The following values of lattice parameter a and minimum direct gap were obtained by calculation for 9 crystals of space group P6_3mc. All calculations used rev-vdW-DF2 as implemented in VASP 6.6.1.

| crystal | a (Å) | minimum direct gap (eV) |
|---|---|---|
| HfSiC2 | 3.295 | 1.02 |
| ZrSiC2 | 3.301 | 0.86 |
| PbO | 3.863 | 1.36 |
| AlSe | 3.762 | 1.91 |
| SnSeS | 3.772 | 0.83 |
| CdPbSeS | 4.125 | 1.23 |
| TiSiC2 | 3.183 | 1.18 |
| PtS2 | 3.562 | 0.95 |
| MoSeS | 3.234 | 1.55 |

Among these crystals the minimum direct gap is largest for AlSe (1.91 eV) and smallest for SnSeS (0.83 eV). In this table the lattice parameter a and the minimum direct gap show no clear relation. AlSe and SnSeS have nearly the same lattice parameter a (3.762 Å and 3.772 Å) but clearly different values of minimum direct gap (1.91 eV and 0.83 eV). For the series TiSiC2 1.18 eV, ZrSiC2 0.86 eV, HfSiC2 1.02 eV, with one element changing down a group, the minimum direct gap is not monotonic. Of the crystals listed, 4 contain selenium. Their mean minimum direct gap is 1.38 eV, while that of the others is 1.07 eV.